A table of band gap and density for crystals that contain sulfur

The table below lists the band gap and density of 19 crystals that contain sulfur, all calculated with r2SCAN+rVV10 in VASP.

```
crystal        structure  band gap (eV)  density (g/cm³)
SO2                 Aea2          2.784             2.15
Zn3CdSeS3            R3m          1.996             4.68
Zn4Te3S            P-43m          1.508             5.43
LiS             P6_3/mmc          1.367             2.01
W2Se3S                Cm          1.128             8.77
WSeS                 R3m          1.098             8.47
Ge3PbS4               Pm          1.074             5.20
CrSBr               Pmmn          0.813             4.10
PtS             P4_2/mmc          0.707            10.19
TiSn2S6            P-31m          0.347             3.98
Cd3HgS4            Pm-3m          0.000             6.80
Nb2Sn2Se3S5           Cm          0.000             4.80
TaWS4                 Cm          0.000             7.29
GeS          zinc blende          0.000             3.19
ZrReTe2S2          P-6m2          0.000             7.15
Sn4Se3S             Pmm2          0.000             5.83
GeSb2S4            I-4m2          0.000             4.64
PdS             P4_2/mmc          0.000             6.18
GeBi2S4            I-4m2          0.000             6.05
```

Looking down the density column, the largest value belongs to PtS (10.19 g/cm³) and the smallest to LiS (2.01 g/cm³). Sorting by band gap leaves the density scattered without a clear pattern. The mean density is 8.18 g/cm³ among the 3 crystals that contain tungsten, compared with 5.15 g/cm³ among the rest.

Not all of these crystals are known to be makeable. Calculations like these cannot show that, and some of the crystals exist only on paper.